Calculated formation energy, density and mean nearest-neighbour distance for crystals of space group C2/m

The table lists 10 crystals of space group C2/m with their formation energy, density and mean nearest-neighbour distance, calculated with MACE-MPA-0 in MACE 0.3.16.

\begin{tabular}{lrrr}
\hline
crystal & formation energy (eV/atom) & density (g/cm³) & mean nearest-neighbour distance (Å) \\
\hline
LiNbO3 & -2.594 & 3.88 & 2.00 \\
Mg2GeSnO6 & -2.107 & 5.37 & 2.00 \\
Hf3CrN4 & -1.436 & 12.13 & 2.19 \\
ZrTa3C4 & -0.744 & 12.24 & 2.23 \\
HfCoNiSi2 & -0.767 & 8.63 & 2.37 \\
NiCu4 & 0.004 & 8.83 & 2.53 \\
Bi4TeSeO4 & -1.064 & 9.27 & 2.54 \\
Mn3Fe2CoPt2 & -0.038 & 11.39 & 2.64 \\
Nb2W3 & -0.053 & 14.56 & 2.77 \\
MgZn2Cd2Te5 & -0.350 & 6.33 & 2.89 \\
\hline
\end{tabular}

The mean nearest-neighbour distance and the formation energy tend to rise together: a larger mean nearest-neighbour distance usually means a higher formation energy. MgZn2Cd2Te5 and NiCu4 go against this tendency: MgZn2Cd2Te5 has the larger mean nearest-neighbour distance (2.89 Å against 2.53 Å), yet its formation energy, -0.350 eV/atom, is lower than that of NiCu4, 0.004 eV/atom. Bi4TeSeO4 and ZrTa3C4 also do not follow the rule. Judged by mean nearest-neighbour distance, Bi4TeSeO4 ranks above ZrTa3C4 (2.54 Å against 2.23 Å), whereas its formation energy is lower than that of ZrTa3C4, at -1.064 eV/atom compared with -0.744 eV/atom. NiCu4 and Bi4TeSeO4 have nearly the same mean nearest-neighbour distance, 2.53 Å and 2.54 Å, but clearly different formation energies, 0.004 eV/atom and -1.064 eV/atom. Whether every crystal listed here can actually be made is not settled by these calculations, and some are purely hypothetical.